Calculation setup: PBEsol, code VASP. The table gives density, volume per atom and formation energy for 17 crystals that contain manganese. Mean atomic mass comes from the formula alone, not from the calculations.

```
crystal	density (g/cm³)	volume per atom (Å³)	mean atomic mass (u)	formation energy (eV/atom)
MnBe12 (I4/mmm)	2.60	8.008	12.5	-0.056
VMnAlB2 (C2/m)	5.47	9.384	30.9	-0.601
MnCrO4 (P2_1/m)	4.69	10.090	28.5	-1.832
MnFeCo2Ni4 (C2/m)	9.06	10.616	57.9	-0.031
MnCo2 (Fmmm)	8.94	10.700	57.6	0.147
Mn2FeCo5 (C2/m)	8.75	10.925	57.5	0.099
ZrTiMn2O6 (R3)	5.09	11.264	34.5	-2.527
MnNi9Pt2 (P4/mmm)	11.82	11.394	81.1	-0.067
Mn5FeGe2 (Amm2)	8.61	11.467	59.5	-0.114
Mn3Ga (Cu3Au type)	8.48	11.485	58.6	0.018
Mn3Sn (P6_3/mmc)	8.89	13.246	70.9	0.102
LaMn2Co3 (P6/mmm)	8.35	14.112	70.9	0.050
MnAg2F4 (I4/mmm)	5.69	14.454	49.5	-1.416
V3Mn3Pb2 (P-6m2)	10.24	14.843	91.5	0.246
YMnSi (P4/nmm)	5.37	17.708	57.3	-0.622
MnPb2TeSe2 (P3m1)	7.87	26.559	125.8	-0.337
SrMnIn2 (P4/nmm)	5.64	27.375	93.0	0.069
```

The volume per atom of SrMnIn2 is the largest in the set (27.375 Å³), and that of MnBe12 is the smallest (8.008 Å³). In most cases, the crystal with the higher mean atomic mass also has the larger volume per atom. The tendency breaks for MnNi9Pt2 and YMnSi. Although the mean atomic mass of MnNi9Pt2 (81.1 u) is higher than that of YMnSi (57.3 u), the volume per atom of MnNi9Pt2 (11.394 Å³) is smaller than that of YMnSi (17.708 Å³).